**Calculated volume per atom and lattice parameter c of crystals of space group Pmm2 that contain phosphorus**

For 6 crystals of space group Pmm2 that contain phosphorus, the volume per atom and lattice parameter c given below were calculated at the revTPSS level using VASP 6.6.1. The mean atomic mass column follows from the formulas and is not an outcome of the calculations.

\begin{tabular}{lrrr}
\hline
crystal & volume per atom (Å³) & mean atomic mass (u) & c (Å) \\
\hline
Al4SbAsP2 & 23.2 & 45.8 & 5.6930 \\
Al2In2SbAs2P & 26.4 & 73.3 & 5.9423 \\
Zn3BiP & 21.2 & 87.2 & 6.5935 \\
In4SbAsP2 & 28.7 & 89.7 & 6.1239 \\
In4SbAs2P & 29.4 & 95.2 & 6.1590 \\
In4BiSbP2 & 31.0 & 106.5 & 6.3002 \\
\hline
\end{tabular}

Mean atomic mass and lattice parameter c broadly go together in this set, with a higher mean atomic mass usually matched by a larger lattice parameter c. The tendency does not hold for In4SbAs2P and Zn3BiP. Although In4SbAs2P has a higher mean atomic mass (95.2 u, against 87.2 u for Zn3BiP), its lattice parameter c of 6.1590 Å is smaller than the 6.5935 Å of Zn3BiP. The lattice parameter c ranges from 5.6930 Å for Al4SbAsP2 to 6.5935 Å for Zn3BiP.